For 18 films with (010) faces, we calculated the density of states near the Fermi level, work function and surface energy using PBEsol as implemented in GPAW, and the results are collected here.

| crystal | crystal structure | film | DOS within 0.2 eV of the Fermi level (states/eV per atom) | work function (eV) | surface energy (J/m²) |
|---|---|---|---|---|---|
| ScCu(010) | Cmcm | 4.9 Å | 1.14 | 3.6 | 1.296 |
| Fe3Co(010) | Cmmm | 5.9 Å | 0.93 | 5.0 | 2.755 |
| VMo3(010) | Cmmm | 8.8 Å | 0.88 | 4.7 | 3.064 |
| Ca2GaAg(010) | Amm2 | 8.2 Å | 0.86 | 3.1 | 0.766 |
| YNi(010) | Pnma | 8.1 Å | 0.75 | 3.5 | 1.452 |
| Al5CoNi(010) | Cm | 4.2 Å | 0.74 | 4.3 | 1.534 |
| VRuO4(010) | P2_1/c | 4.8 Å | 0.72 | 5.6 | 1.075 |
| TiTaSi4(010) | P2/c | 8.6 Å | 0.67 | 4.2 | 2.538 |
| Pt2SiGe(010) | P2_1/m | 3.7 Å | 0.59 | 4.9 | 1.156 |
| Al2RuN3(010) | Pmmn | 6.2 Å | 0.57 | 4.0 | 1.414 |
| Ba2Si3Ge(010) | Imm2 | 4.7 Å | 0.53 | 2.3 | 0.752 |
| HfGe2(010) | Cmcm | 7.4 Å | 0.53 | 4.2 | 1.415 |
| CuPtSn2(010) | Pnnm | 14.1 Å | 0.50 | 4.4 | 1.060 |
| PdPtSi2(010) | P2_1/m | 5.3 Å | 0.39 | 4.8 | 1.663 |
| GaNi2As(010) | Pmc2_1 | 11.4 Å | 0.38 | 4.6 | 1.582 |
| SiGe3SnPb2C(010) | Amm2 | 8.3 Å | 0.32 | 4.3 | 0.772 |
| Ge7C(010) | Cm | 5.7 Å | 0.29 | 4.8 | 0.910 |
| ZrHf2CN2(010) | Imm2 | 9.1 Å | 0.22 | 2.6 | 1.733 |

At the two ends of the work function range sit VRuO4(010), with 5.6 eV, and Ba2Si3Ge(010), with 2.3 eV. We find no clear connection between the work function and the surface energy in this set.